This table collects our PBE results for the surface energy, density of states near the Fermi level and work function of 9 films that contain niobium. We run all calculations in Quantum ESPRESSO.

| crystal | crystal structure | film | surface energy (J/m²) | DOS within 0.2 eV of the Fermi level (states/eV per atom) | work function (eV) |
|---|---|---|---|---|---|
| TiNb2C3(010) | Immm | 8.9 Å | 1.420 | 0.263 | 3.713 |
| Hf3TiNb2N6(100) | C2/m | 13.4 Å | 1.292 | 0.361 | 2.557 |
| Ta2NbC3(010) | Immm | 6.7 Å | 1.514 | 0.370 | 3.488 |
| NbSiAs(100) | P4/nmm | 8.8 Å | 1.838 | 0.507 | 4.494 |
| Nb2AlC(10-10) | P6_3/mmc | 10.8 Å | 2.813 | 0.601 | 4.042 |
| NbN(11-20) | NiAs type | 6.0 Å | 2.499 | 0.677 | 3.852 |
| Nb2GeSe(100) | Imm2 | 6.9 Å | 1.761 | 0.879 | 4.349 |
| Nb2WMo2(010) | Fmm2 | 9.1 Å | 2.643 | 0.898 | 4.516 |
| NbPd3(100) | I4/mmm | 3.9 Å | 1.956 | 1.208 | 4.855 |

Hf3TiNb2N6(100) gives the lowest surface energy we find in this table, 1.292 J/m², while Nb2AlC(10-10) gives the highest surface energy, 2.813 J/m². In most cases, a higher density of states near the Fermi level goes with a higher surface energy. NbPd3(100) and Nb2AlC(10-10) go against this tendency: NbPd3(100) has the higher density of states near the Fermi level (1.208 states/eV per atom against 0.601 states/eV per atom), yet its surface energy is lower, 1.956 J/m² against 2.813 J/m².